Below are 9 sheets that contain sulfur. For each, the minimum direct gap, electron affinity and ionisation energy were calculated with rSCAN, using GPAW. The geometries were not relaxed with the same method. They had been relaxed with PBE+D3(BJ) in advance.

| crystal | form | minimum direct gap (eV) | electron affinity (eV) | ionisation energy (eV) |
|---|---|---|---|---|
| HfSnS4 | 3 layers | 1.31 | 6.379 | 6.9 |
| ZrSnS4 | single layer | 1.26 | 6.344 | 6.9 |
| ZrSeS | 4 layers | 1.46 | 5.332 | 6.1 |
| ZrHf3Se4S4 | 2 layers | 0.91 | 5.297 | 6.1 |
| PtS2 | 4 layers | 1.11 | 5.084 | 5.6 |
| MoSeS | 2 layers | 1.69 | 4.736 | 6.1 |
| MoS2 | 2 layers | 1.83 | 4.378 | 5.7 |
| Cu2WSe2S2 | 2 layers | 1.64 | 4.268 | 5.7 |
| WS2 | single layer | 2.04 | 3.923 | 6.0 |

The electron affinity and the minimum direct gap tend to move in opposite directions. Where the electron affinity is larger, the minimum direct gap is mostly smaller. Not every pair follows this. HfSnS4 has an electron affinity of 6.379 eV, and ZrHf3Se4S4 one of 5.297 eV. The minimum direct gap of HfSnS4 is larger, however, at 1.31 eV compared with 0.91 eV. We may divide the table into two groups. The 3 crystals that contain zirconium have a mean minimum direct gap of 1.21 eV. The others have one of 1.60 eV. The minimum direct gap spans a range from 0.91 eV for ZrHf3Se4S4 to 2.04 eV for WS2.